The table lists the Poisson's ratio, mean nearest-neighbour distance and elastic constant C44 of 11 crystals that contain aluminium, all calculated with SevenNet-0 in SevenNet.

| crystal | structure | Poisson's ratio | mean nearest-neighbour distance (Å) | C44 (GPa) |
|---|---|---|---|---|
| AlAuTe2 | R3m | 0.41 | 2.6634 | 8 |
| Al7Pt3 | Im-3m | 0.42 | 2.5653 | 14 |
| AlAgO2 | R-3m | 0.34 | 1.9881 | 15 |
| Al6Sb5As | P3m1 | 0.34 | 2.6347 | 17 |
| Al3SbAs2 | P3m1 | 0.32 | 2.4956 | 22 |
| TiAlCu | half-Heusler | 0.37 | 2.5158 | 29 |
| Al4As3P | P3m1 | 0.30 | 2.4390 | 31 |
| SmMn2AlAs | I4mm | 0.36 | 2.5625 | 37 |
| Al2CoCu | Heusler | 0.43 | 2.5130 | 41 |
| YAl3 | Cu3Au type | 0.32 | 3.0148 | 41 |
| AlInB2N4 | P3m1 | 0.40 | 1.6884 | 60 |

The Poisson's ratio gives no clear indication of the mean nearest-neighbour distance here.